The defect formation energy and gap between filled and empty levels of 15 point defects in crystals that contain nitrogen have been calculated with PBEsol, using SIESTA. The results are collected in the following table.

```
crystal,crystal structure,defect,defect formation energy (eV),gap between filled and empty levels (eV)
GaIn3N4,P3m1,"In-on-Ga antisite, cell of 32 atoms",0.848,0.043
Ti2BrN2Cl,–,"Cl-on-Br antisite, sheet, cell of 24 atoms",-0.403,0.505
Ge3N4,P6_3/m,"Ge vacancy, cell of 27 atoms",8.192,0.000
GaAlN2,Pm,"Ga-on-Al antisite (site 2 of 4), cell of 32 atoms",1.792,2.941
GaInN2,P3m1,"Ga vacancy (site 2 of 2), +2.4% biaxial strain in the (0001) plane, cell of 31 atoms",6.898,0.000
Sc5InN6,Cmmm,"H interstitial, cell of 25 atoms",1.011,0.000
Ge2N2O,Cmc2_1,"O interstitial, cell of 31 atoms",0.678,2.211
AlIn2N3,Cmc2_1,"Al interstitial, cell of 37 atoms",4.649,0.000
Sc2AlGa2N5,R-3m,"Sc-on-Al antisite, cell of 40 atoms",-1.240,0.903
AlSnHN2,P-6m2,"Sn-on-Al antisite, cell of 30 atoms",2.748,0.000
ScGaIn4N6,C2/m,"N vacancy (next to 1 Ga, 3 In and 2 Sc), cell of 23 atoms",2.401,0.000
B2PN,Cm,"P vacancy (site 2 of 3), cell of 35 atoms",2.350,0.040
LiH2N,I-4,"H vacancy (site 1 of 2), cell of 63 atoms",2.609,0.533
ScAlN2,Pmmm,"Al vacancy, +1.6% biaxial strain in the (100) plane, cell of 63 atoms",5.711,0.000
Sc5In2N7,C2/m,"In-on-N antisite (site 2 of 4), cell of 28 atoms",10.457,0.000
```

The lowest defect formation energy was calculated for the Sc-on-Al antisite in Sc2AlGa2N5 and the highest for the In-on-N antisite in Sc5In2N7, with values of −1.240 eV and 10.457 eV respectively. A tendency is seen for the defect formation energy to fall as the gap between filled and empty levels rises: a larger gap between filled and empty levels mostly goes with a lower defect formation energy. An exception is found in the Ga-on-Al antisite in GaAlN2 and the Cl-on-Br antisite in Ti2BrN2Cl: the gap between filled and empty levels of the Ga-on-Al antisite in GaAlN2 is larger (2.941 eV against 0.505 eV), yet its defect formation energy is higher (1.792 eV against −0.403 eV).